Density and mean nearest-neighbour distance for a set of crystals that contain antimony

We calculated the density and mean nearest-neighbour distance for 10 crystals that contain antimony and collected the results in the table below. The method was PBE, and the program was VASP 6.6.1. The mean atomic mass in the table was not a result of the calculations. It followed directly from the chemical formula.

```json
[
  {"crystal": "Bi7Sb (R3m)", "mean atomic mass (u)": 198, "density (g/cm³)": 9.03, "mean nearest-neighbour distance (Å)": 3.06},
  {"crystal": "CrCoSb4 (Fdd2)", "mean atomic mass (u)": 100, "density (g/cm³)": 7.63, "mean nearest-neighbour distance (Å)": 2.60},
  {"crystal": "AgSbTe2 (P4_2/mmc)", "mean atomic mass (u)": 121, "density (g/cm³)": 7.07, "mean nearest-neighbour distance (Å)": 2.98},
  {"crystal": "Na4TaSb3O12 (P-1)", "mean atomic mass (u)": 42, "density (g/cm³)": 5.80, "mean nearest-neighbour distance (Å)": 2.07},
  {"crystal": "Cd2SbCl (R-3m)", "mean atomic mass (u)": 96, "density (g/cm³)": 5.71, "mean nearest-neighbour distance (Å)": 2.98},
  {"crystal": "BaCaSb4 (Pm)", "mean atomic mass (u)": 111, "density (g/cm³)": 5.61, "mean nearest-neighbour distance (Å)": 3.12},
  {"crystal": "InTl2SbS4 (P-42c)", "mean atomic mass (u)": 97, "density (g/cm³)": 5.31, "mean nearest-neighbour distance (Å)": 2.69},
  {"crystal": "In5SbAs2P2 (I-4m2)", "mean atomic mass (u)": 91, "density (g/cm³)": 5.09, "mean nearest-neighbour distance (Å)": 2.66},
  {"crystal": "AlIn3Sb3As (Pmm2)", "mean atomic mass (u)": 101, "density (g/cm³)": 5.09, "mean nearest-neighbour distance (Å)": 2.75},
  {"crystal": "Li4GaBSb2 (R-3m)", "mean atomic mass (u)": 44, "density (g/cm³)": 4.23, "mean nearest-neighbour distance (Å)": 2.71}
]
```

The mean nearest-neighbour distance was largest for BaCaSb4 at 3.12 Å and smallest for Na4TaSb3O12 at 2.07 Å. Next we compared the mean nearest-neighbour distance with the mean atomic mass. Crystals with a larger mean nearest-neighbour distance mostly had a higher mean atomic mass as well, though not in every case. The trend did not hold for every pair. Li4GaBSb2 had the larger mean nearest-neighbour distance (2.71 Å against 2.60 Å), yet its mean atomic mass (44 u) was lower than that of CrCoSb4 (100 u).